Calculated degree of spin polarisation near the Fermi level and maximum atomic spin moment for crystals that contain cobalt

Calculations with rSCAN in VASP gave the degree of spin polarisation near the Fermi level and maximum atomic spin moment of the 7 crystals that contain cobalt listed here. The crystal structures had been relaxed beforehand with PBEsol. The mean atomic mass listed for each crystal followed from its formula and was not computed.

```
crystal,structure,mean atomic mass (u),degree of spin polarisation (%),max. spin moment of an atom (μB)
Ti3Co,P4/mmm,50.6,3.94,1.095
AlGaCoPd,P4mm,65.5,8.55,0.946
FeCoNi2,R3m,58.0,69.82,3.057
Co3Pd3Pt2,P4mm,110.8,52.95,2.121
Fe4CoNi,Pm,56.8,58.18,2.783
Co2RhRu,P3m1,80.5,19.08,1.924
Hf3Co3SiGe2,P-62m,98.4,16.65,0.587
```

The crystals with the higher degree of spin polarisation near the Fermi level generally also had the larger maximum atomic spin moment. An exception was Hf3Co3SiGe2: its degree of spin polarisation near the Fermi level of 16.65 % was higher than the 3.94 % of Ti3Co, yet its maximum atomic spin moment, 0.587 μB, was smaller than that of Ti3Co, 1.095 μB. The maximum atomic spin moment ranged from 0.587 μB for Hf3Co3SiGe2 to 3.057 μB for FeCoNi2.